**Crystals that contain chlorine and their calculated band gap and volume per atom**

The table below lists the band gap and volume per atom of 10 crystals that contain chlorine, calculated at the PBEsol level with GPAW 26.7.0. Unlike the other columns, the mean atomic mass was obtained from the formula rather than from the calculations.

| crystal | band gap (eV) | volume per atom (Å³) | mean atomic mass (u) |
|---|---|---|---|
| LiInTl2Cl6 (P4/mmm) | 1.6 | 25.63 | 74.3 |
| Cs3BiCl6 (Fm-3m) | 3.8 | 40.47 | 82.0 |
| CsRbPdCl6 (F-43m) | 1.3 | 27.62 | 59.7 |
| Cs2Ag4BrCl5 (Amm2) | 2.2 | 29.89 | 79.5 |
| LiCuAsCl (Pmmn) | 0.0 | 18.91 | 45.2 |
| CsAgGe2Cl6 (P4/mmm) | 0.0 | 26.86 | 59.9 |
| Na2OsBr3Cl3 (Fmm2) | 0.0 | 27.34 | 64.7 |
| ZrTaCl6 (Fm-3m) | 0.0 | 28.80 | 60.6 |
| Pt2NCl (P-4m2) | 0.0 | 15.02 | 109.9 |
| LuYCl6 (Fm-3m) | 4.0 | 34.41 | 59.6 |

The largest volume per atom in the table is found for Cs3BiCl6, at 40.47 Å³, and the smallest for Pt2NCl, at 15.02 Å³. In general, a larger volume per atom goes along with a larger band gap in this set. For ZrTaCl6 and LiInTl2Cl6 the tendency does not hold. With 28.80 Å³, the volume per atom of ZrTaCl6 is larger than the 25.63 Å³ of LiInTl2Cl6, yet its band gap, 0.0 eV, is smaller than 1.6 eV.

The band gaps obtained with PBEsol are, as a rule, smaller than those found by measurement. The present calculations say nothing about whether all of these crystals can be made, and some have so far been described only on paper.